**Crystals of space group F-43m that contain oxygen: band gap, formation energy and volume per atom**

The table lists band gap, formation energy and volume per atom for 10 crystals of space group F-43m that contain oxygen. All values were calculated with WC in SIESTA 5.4.2.

```
crystal     band gap (eV)  formation energy (eV/atom)  volume per atom (Å³)
CaSO4                 5.6                      −2.037                  25.4
ZnSO4                 4.5                      −1.233                  20.1
SrZrHfPbO6            2.9                      −3.056                  14.1
SrHfTiPbO6            2.5                      −3.011                  12.9
KLaHfTiO6             2.3                      −3.368                  12.7
HgSO4                 1.8                      −0.762                  25.5
BaNaRePbO6            1.8                      −2.005                  13.8
CuSO4                 0.0                      −0.791                  20.4
TaGePbBiO6            0.0                      −1.499                  15.3
SrHfNbPbO6            0.0                      −2.816                  13.6
```

The largest volume per atom belongs to HgSO4, at 25.5 Å³. The smallest belongs to KLaHfTiO6, at 12.7 Å³. The formation energy and the volume per atom tend to rise together. Crystals with a higher formation energy mostly have a larger volume per atom. ZnSO4 goes against this trend. Its formation energy is higher than that of CaSO4, −1.233 eV/atom against −2.037 eV/atom. Yet its volume per atom is smaller, 20.1 Å³ against 25.4 Å³. A mean volume per atom of 22.9 Å³ holds for the 4 crystals that contain sulfur. The remaining ones average 13.7 Å³.